This table contains 11 crystals that contain zinc together with their effective electron mass, effective hole mass and band gap. None of the values were taken from elsewhere, since I calculated all of them with PBEsol+D3 in GPAW. The atomic positions and cell shapes come from a relaxation that I had done before with PBE. I should mention that PBEsol+D3 usually gives band gaps that are smaller than the measured values.

| crystal | structure | electron mass (mₑ) | hole mass (mₑ) | band gap (eV) |
|---|---|---|---|---|
| Zn3CdTe2Se2 | P-4m2 | 0.062 | 0.153 | 0.6 |
| MgZnCdTe3 | P3m1 | 0.084 | 0.215 | 0.8 |
| Zn2CdTeS2 | Imm2 | 0.093 | 0.517 | 0.4 |
| Zn4TeSe3 | P-43m | 0.077 | 0.184 | 0.9 |
| MgZn2TeS2 | Imm2 | 0.158 | 0.570 | 1.0 |
| Mg3ZnSi2Ge2N8 | P1 | 0.268 | 1.310 | 2.9 |
| Zn2CdTe3 | P3m1 | 0.059 | 0.157 | 0.6 |
| Zn2BeTeS2 | Imm2 | 0.184 | 0.467 | 1.3 |
| BaZnNF | P4/nmm | 0.292 | 0.818 | 1.5 |
| CaZn2TeS2 | Imm2 | 0.184 | 0.840 | 0.5 |
| Zn2SiGeN4 | Pc | 0.239 | 0.668 | 2.4 |

Crystals with a larger effective hole mass mostly have a larger effective electron mass as well, though this is a tendency and not a strict rule. I noticed at least one case that does not fit. With 0.570 mₑ, the effective hole mass of MgZn2TeS2 is larger than the 0.467 mₑ of Zn2BeTeS2, but the effective electron mass of MgZn2TeS2 is smaller, at 0.158 mₑ against 0.184 mₑ. Averaged over the 8 crystals that contain tellurium, the effective hole mass is 0.388 mₑ. For the remaining crystals the average is 0.932 mₑ.